Crystals that contain titanium: densities of states near the Fermi level

Listed below are the densities of states near the Fermi level of 10 crystals that contain titanium. The numbers come from calculations with LDA as the method and VASP as the code. Before these calculations, the crystal structures had been relaxed with r2SCAN. No calculation enters the mean atomic mass, which follows from the composition given by each formula.

| crystal | structure | DOS within 0.2 eV of the Fermi level (states/eV per atom) | mean atomic mass (u) |
|---|---|---|---|
| HfTiNbN3 | P3m1 | 0.39 | 60.21 |
| TiPt2Mo5 | P-4m2 | 1.12 | 114.72 |
| Hf2TiTaN2 | Amm2 | 0.42 | 102.30 |
| TiCuO2 | R3m | 0.50 | 35.85 |
| Ti3MoN2 | Imm2 | 0.73 | 44.59 |
| TiTaNb2N4 | P3m1 | 0.27 | 58.83 |
| Hf2TiNbN2 | Amm2 | 0.45 | 87.63 |
| TiNbC2 | R-3m | 0.32 | 41.20 |
| TiAlNi4 | F-43m | 0.89 | 51.60 |
| ZrTiN2 | P-6m2 | 0.29 | 41.78 |

The highest density of states near the Fermi level in this set belongs to TiPt2Mo5 (1.12 states/eV per atom) and the lowest to TiTaNb2N4 (0.27 states/eV per atom). Sorting by density of states near the Fermi level does not put the mean atomic mass values into any recognisable order. Averaged over the 4 crystals that contain niobium, the density of states near the Fermi level is 0.36 states/eV per atom, and over the remaining ones it is 0.66 states/eV per atom.